### Computed volume per atom, transverse speed of sound and elastic constant C44 for a set of crystals that contain copper

With MACE, the volume per atom, transverse speed of sound and elastic constant C44 were computed at the MACE-MPA-0 level for 19 crystals that contain copper, which are collected in the following table. The column for the mean atomic mass is derived from the chemical formula of each crystal.

```
crystal              mean atomic mass (u)  volume per atom (Å³)  transverse speed of sound (km/s)  C44 (GPa)
LiCuO2 (R-3m)                          26                   8.9                              3.22         42
MgAl4CuO8 (F-43m)                      23                   9.8                              4.68        118
AlGaCu2O4 (P-3m1)                      36                  10.9                              3.42         35
Fe2Co2Ni7Cu (P-4m2)                    59                  11.2                              3.33        132
CoCu (WC type)                         61                  11.4                              2.58         47
Zn4CuO5 (R3m)                          41                  12.3                              2.46         26
AlCoCuRu (F-43m)                       63                  12.7                              2.89        112
AlCu2Pt (I-4m2)                        87                  13.3                              2.19         79
CoCu3Pt2 (P3m1)                       107                  13.4                              2.31         57
FeCo4CuS8 (F-43m)                      44                  14.6                              3.41         52
TiAlCuAg (P4mm)                        62                  15.3                              2.72         82
Ti2AlCu (I4/mmm)                       47                  15.4                              3.04         95
CoCuS2 (R-3m)                          47                  16.0                              2.65         22
ZrCdCu2 (Heusler)                      83                  16.6                              2.47         75
Cu4GeP10 (R3m)                         42                  17.3                              2.83         29
CuPbS2 (P4/mmm)                        84                  20.9                              2.04         23
Mg2AlCuS4 (I-42m)                      33                  20.9                              2.98         32
TlCuS2 (P-4m2)                         83                  22.9                              1.70         18
Mg2AlCuTe4 (I-42m)                     81                  31.3                              1.91         22
```

The transverse speed of sound and the mean atomic mass largely run in opposite directions: the higher the mean atomic mass, the lower the transverse speed of sound in most cases. Against this tendency, the transverse speed of sound of AlCoCuRu (2.89 km/s) is higher than that of Zn4CuO5 (2.46 km/s), even though the mean atomic mass of AlCoCuRu (63 u) is higher than that of Zn4CuO5 (41 u). When the table is divided into the 4 crystals that contain oxygen and the rest, mean values of the transverse speed of sound of 3.44 km/s and 2.60 km/s are found. Of all entries, MgAl4CuO8 has the highest transverse speed of sound, at 4.68 km/s, and TlCuS2 the lowest, at 1.70 km/s.